**Crystals of space group P4/nmm: density of states near the Fermi level and formation energy**

Here we look at 6 crystals of space group P4/nmm. Their density of states near the Fermi level and formation energy were calculated with PBE in CP2K and are given in the table. The column with the mean atomic mass needs no calculation, since the formula fixes it.

```
crystal   mean atomic mass (u)  DOS within 0.2 eV of the Fermi level (states/eV per atom)  formation energy (eV/atom)
NiIrGe                     108                                                      0.956                       -0.08
Pt2P                       140                                                      0.658                       -0.10
Pt2As                      155                                                      0.529                        0.00
Pt2Sb                      171                                                      0.485                       -0.11
LaMgBiSb                   123                                                      0.478                       -0.68
ZrHfN2                      74                                                      0.306                       -1.80
```

On the whole, the formation energy goes up with the density of states near the Fermi level: where the density of states near the Fermi level is higher, the formation energy tends to be higher too. NiIrGe and Pt2As go against this. Although NiIrGe has the higher density of states near the Fermi level of the two, 0.956 states/eV per atom against 0.529 states/eV per atom, its formation energy is lower, -0.08 eV/atom against 0.00 eV/atom.